Calculated formation energy, density and lattice parameter a for crystals of space group P4/mmm

Here we compare formation energy, density and lattice parameter a for 8 crystals of space group P4/mmm. The values come from calculations with MS0, run in VASP 6.6.1. Mean atomic mass needs no calculation. The formula alone gives it.

| crystal | formation energy (eV/atom) | mean atomic mass (u) | density (g/cm³) | a (Å) |
|---|---|---|---|---|
| AgBiTe2 | -0.037 | 143 | 8.220 | 4.336 |
| CsZn4Bi2As | -0.108 | 111 | 6.734 | 4.496 |
| InNiAu2 | -0.101 | 142 | 14.773 | 4.005 |
| CsZn4AsN2 | 0.104 | 62 | 5.862 | 3.787 |
| InAu2Pd | -0.327 | 154 | 15.105 | 4.043 |
| CsZn4AsP2 | -0.286 | 66 | 4.981 | 4.099 |
| InCuAu2 | -0.135 | 143 | 14.506 | 4.079 |
| CsZn4Sb2As | -0.187 | 89 | 5.588 | 4.368 |

The highest density belongs to InAu2Pd (15.105 g/cm³). The lowest density belongs to CsZn4AsP2 (4.981 g/cm³). Crystals with a higher density mostly have a higher mean atomic mass as well. The trend is not strict. InNiAu2 goes against this. Its density is higher than that of AgBiTe2, 14.773 g/cm³ against 8.220 g/cm³. Yet its mean atomic mass is lower: 142 u against 143 u. The volume per atom of AgBiTe2 is 28.892 Å³. For InNiAu2 it is 15.946 Å³. This difference is the reason AgBiTe2 is less dense, even with its heavier atoms. Density is mean atomic mass divided by volume per atom.